## Calculated band gaps across crystals of space group Cm that contain oxygen

We calculated the band gaps of 8 crystals of space group Cm that contain oxygen. The method was revTPSS, and the program was VASP. The results fill the table below. These calculations start from structures that were already relaxed with rev-vdW-DF2. The mean atomic mass is simply worked out from the chemical formula, not from the calculations.

\begin{tabular}{lrr}
\hline
crystal & mean atomic mass (u) & band gap (eV) \\
\hline
Zn3GeO4 & 42 & 0.0 \\
HfAg2SnO4 & 72 & 0.0 \\
GePb3O4 & 95 & 1.3 \\
GeSn3O4 & 62 & 0.5 \\
HfCu2SnO4 & 61 & 0.0 \\
Pt3GeO4 & 90 & 0.2 \\
Na2HfSnO4 & 51 & 0.7 \\
Mg3GeO4 & 26 & 2.0 \\
\hline
\end{tabular}

In this set, the band gap does not track the mean atomic mass. The two seem unrelated.